**Results for the volume per atom and minimum optical phonon frequency of crystals that contain scandium**

Using Quantum ESPRESSO 7.5 and PBEsol, we determined the volume per atom and minimum optical phonon frequency of 8 crystals that contain scandium. The table summarizes these results.

<table>
<tr><th>crystal</th><th>volume per atom (Å³)</th><th>min. optical phonon at Γ (cm⁻¹)</th></tr>
<tr><td>YScInN3 (Imm2)</td><td>12.685</td><td>118</td></tr>
<tr><td>Sc3AlN4 (R-3m)</td><td>10.438</td><td>152</td></tr>
<tr><td>Sr2ScNbO6 (Pmm2)</td><td>13.204</td><td>-104</td></tr>
<tr><td>ScAl2GaO6 (P-3m1)</td><td>9.967</td><td>114</td></tr>
<tr><td>Y2ScAlN4 (P2/m)</td><td>12.078</td><td>48</td></tr>
<tr><td>ScAlN2 (R3m)</td><td>12.326</td><td>162</td></tr>
<tr><td>ScAlCu2 (Heusler)</td><td>14.316</td><td>121</td></tr>
<tr><td>Sc2ZnO4 (R3m)</td><td>12.096</td><td>92</td></tr>
</table>

Of the crystals listed, ScAlCu2 had the largest volume per atom (14.316 Å³) and ScAl2GaO6 the smallest (9.967 Å³). The minimum optical phonon frequency and the volume per atom did not follow each other in any evident way. Negative entries in the phonon frequency table stood for imaginary frequencies. These indicated that the structure, as given, was not a stable form.